Calculated density of states near the Fermi level, formation energy, band gap and volume per atom of crystals that contain magnesium

Below are calculated values of density of states near the Fermi level, formation energy, band gap and volume per atom for 7 crystals that contain magnesium. The calculations used rev-vdW-DF2 in Quantum ESPRESSO 7.5.

| crystal | structure | DOS within 0.2 eV of the Fermi level (states/eV per atom) | formation energy (eV/atom) | band gap (eV) | volume per atom (Å³) |
|---|---|---|---|---|---|
| Li2MgPb | Heusler | 0.259 | -0.28 | 0.00 | 19.555 |
| Li2MgIn | Heusler | 0.311 | -0.24 | 0.00 | 18.676 |
| Li2MgTl | Heusler | 0.319 | -0.21 | 0.00 | 19.150 |
| NaMg2As2 | R-3m | 0.322 | -0.40 | 0.00 | 23.380 |
| MgTl2C2 | P-3m1 | 0.412 | 1.24 | 0.00 | 17.006 |
| MgSnTeSe | P-6m2 | 0.579 | -0.45 | 0.00 | 35.686 |
| MgGe2SnTe5 | P3m1 | 0.623 | -0.24 | 0.00 | 28.426 |

Where the volume per atom is larger, the formation energy is mostly lower. MgGe2SnTe5 has a larger volume per atom than Li2MgPb, at 28.426 Å³ against 19.555 Å³. Yet its formation energy is higher, at -0.24 eV/atom against -0.28 eV/atom.